What follows is a table of 15 point defects in crystals that contain nitrogen. For each, the outward shift of the neighbours, defect formation energy and maximum gap near the Fermi level come from calculations with r2SCAN, carried out in the unnamed plane-wave code.

| crystal | crystal structure | defect | mean outward shift of neighbours (Å) | defect formation energy (eV) | max. gap near the Fermi level (eV) |
|---|---|---|---|---|---|
| GaAlN2 | R3m | N vacancy (next to 3 Al and 1 Ga), cell of 27 atoms | -0.016 | 5.8 | 2.530 |
| Sc4In3N7 | C2/m | Sc-on-In antisite (site 2 of 2), cell of 28 atoms | -0.047 | -4.6 | 1.586 |
| Sc3Ga2InN6 | P3m1 | Sc-on-In antisite, cell of 48 atoms | -0.033 | -4.6 | 1.475 |
| Ga5InN6 | P3m1 | N vacancy (site 5 of 6), cell of 47 atoms | -0.031 | 3.8 | 1.433 |
| AlGaIn2N4 | Pm | Al-on-Ga antisite, cell of 32 atoms | -0.051 | -1.9 | 1.399 |
| Si2GeN4 | Imma | Ge vacancy, cell of 55 atoms | 0.068 | 6.8 | 1.398 |
| Sc6InN7 | C2/m | Sc vacancy (site 3 of 3), cell of 41 atoms | 0.151 | 10.2 | 1.180 |
| Mg3BN3 | P4/mmm | Mg vacancy (5-fold site), cell of 55 atoms | 0.172 | 3.3 | 1.157 |
| AlGa2In3N6 | Cm | Ga-on-In antisite (site 1 of 3), cell of 36 atoms | -0.156 | -1.3 | 1.142 |
| Sc5InN6 | P2/m | In-on-Sc antisite (site 2 of 3), cell of 24 atoms | 0.051 | 4.8 | 1.114 |
| ScInN2 | P4/mmm | N vacancy (next to 4 In and 2 Sc), cell of 31 atoms | 0.024 | 2.4 | 0.840 |
| YScAlGaN4 | Pm | N vacancy (next to 2 Ga, 1 Sc and 1 Y), cell of 31 atoms | -0.006 | 3.2 | 0.696 |
| ScAlN2 | P4/mmm | N vacancy (next to 2 Al and 4 Sc), cell of 31 atoms | 0.056 | 4.2 | 0.691 |
| Sc3AlIn2N6 | P31m | Sc vacancy, cell of 35 atoms | 0.151 | 10.4 | 0.666 |
| In4As2PN | Cm | N vacancy, cell of 31 atoms | 0.114 | 0.6 | 0.395 |

The outward shift of the neighbours ranges from -0.156 Å for the Ga-on-In antisite in AlGa2In3N6 up to 0.172 Å for the Mg vacancy in Mg3BN3. There is a general tendency in the table for a higher defect formation energy to go along with a larger outward shift of the neighbours.

The tendency does not hold everywhere. Compared with the N vacancy in In4As2PN, the N vacancy in GaAlN2 has a higher defect formation energy (5.8 eV against 0.6 eV) but a smaller outward shift of the neighbours (-0.016 Å against 0.114 Å). The Ge vacancy in Si2GeN4 and the Mg vacancy in Mg3BN3 also go against the trend. Although the Ge vacancy in Si2GeN4 has the higher defect formation energy of the two (6.8 eV versus 3.3 eV), the outward shift of the neighbours of the Ge vacancy in Si2GeN4 is smaller: 0.068 Å, compared with 0.172 Å for the Mg vacancy in Mg3BN3. Each defect here is neutral, and its energy is defined with respect to the pure elements, with which atoms are exchanged.